# Table of minimum direct gaps for crystals that contain silicon

We use Quantum ESPRESSO to calculate, with r2SCAN, the minimum direct gaps of 7 crystals that contain silicon. The table collects the results. The structures come from an earlier relaxation with PBE. Unlike the other columns, the mean atomic mass is not a calculated result but follows from the formula.

| crystal | minimum direct gap (eV) | mean atomic mass (u) |
|---|---|---|
| ZrHfTiSiO8 (I-4m2) | 4.15 | 39.5 |
| SiO2 (C222_1) | 6.10 | 20.0 |
| NaSi (I4_1/acd) | 1.03 | 25.5 |
| SiO2 (rutile) | 5.71 | 20.0 |
| TiSi3O8 (Cmmm) | 2.65 | 21.7 |
| RuSi (P2_13) | 0.39 | 64.6 |
| ZrHfSiO6 (P3m1) | 2.82 | 43.8 |

Where the mean atomic mass is higher, the minimum direct gap tends to be smaller. Compare ZrHfTiSiO8 and TiSi3O8. The mean atomic mass of ZrHfTiSiO8 is higher, 39.5 u against 21.7 u, but its minimum direct gap is larger: 4.15 eV against 2.65 eV. The minimum direct gap is largest for SiO2 (C222_1) and smallest for RuSi: 6.10 eV against 0.39 eV.